The table lists the volume per atom, band gap and density of 16 crystals that contain lithium. All values were calculated with PBEsol in VASP 6.6.1.

```
crystal         structure  volume per atom (Å³)  band gap (eV)  density (g/cm³)
LiNbSe3              Imm2                  20.9          0.000             5.34
LiAl2Pd           Heusler                  13.8          0.000             5.02
LiRh2As           Heusler                  12.5          0.000             9.54
Li2Nb2S3O3             R3                  14.6          0.653             3.91
LiRuPb2           Heusler                  18.8          0.000            11.55
LiMgSn           P6_3/mmc                  21.5          0.000             3.86
LiNiBC             P4/nmm                  10.7          0.000             3.43
Li2MgNb2O7         I4/mmm                  11.4          1.491             4.07
Li2GaBC2            P-6m2                  10.1          0.000             3.24
LiMgSn       half-Heusler                  21.3          0.000             3.89
Li7Mn4CoO12            C2                   8.3          0.000             4.30
LiBi            NiAs type                  22.4          0.000             7.99
Li7Mg               Im-3m                  20.0          0.000             0.76
LiAlC            P6_3/mmc                  11.7          1.940             2.18
Li2HfV               Pmmm                  16.5          0.000             6.11
LiScSe2               R3m                  25.8          1.654             3.38
```

Of all entries, the volume per atom of LiScSe2 is largest (25.8 Å³). That of Li7Mn4CoO12 is smallest (8.3 Å³). No clear tendency links the volume per atom to the density in these data. The relation used here is simple. Density equals the mean atomic mass divided by the volume per atom. Masses in u and volumes in Å³ give g/cm³ after multiplication by 1.6605.